Calculated ionisation energy and band gap for films with (11-20) faces

This table contains calculated values of ionisation energy and band gap for 13 films with (11-20) faces. The calculations used LDA and were carried out in CP2K 2026.2. Prior to these calculations, all structures were relaxed with r2SCAN.

```
crystal           crystal structure             film  ionisation energy (eV)  band gap (eV)
La2ZnNiO6(11-20)                R-3            8.2 Å                     6.3          0.410
GaInSb2(11-20)                  R3m            4.5 Å                     5.0          1.003
Al2O3(11-20)                    R3m            6.0 Å                     6.9          4.011
Al3Ga2Sb5(11-20)                R3m            8.7 Å                     4.9          0.724
SiSn(11-20)                wurtzite  8.4 Å, H-capped                     4.8          1.517
RbSbF6(11-20)                   R-3           15.5 Å                    10.0          4.939
GaAlP2(11-20)                  P3m1            7.7 Å                     5.8          1.836
LaSeF(11-20)               P6_3/mmc            8.4 Å                     5.2          2.019
MgZn2Se3(11-20)                P3m1            4.1 Å                     6.1          2.490
ZnCdHgTe3(11-20)               P3m1            6.7 Å                     5.3          1.321
CdHClO(11-20)                P6_3mc            9.1 Å                     7.2          2.707
GaAlN2(11-20)                   R3m            6.3 Å                     6.0          2.020
ZnS(11-20)                      R3m            3.8 Å                     6.2          3.026
```

Of all entries, RbSbF6(11-20) has the largest band gap, 4.939 eV, and La2ZnNiO6(11-20) the smallest, 0.410 eV. The data show a tendency for a higher ionisation energy to go with a larger band gap. La2ZnNiO6(11-20) and LaSeF(11-20) deviate from this tendency. La2ZnNiO6(11-20) has the higher ionisation energy of the two (6.3 eV against 5.2 eV), yet its band gap is smaller than that of LaSeF(11-20) (0.410 eV against 2.019 eV).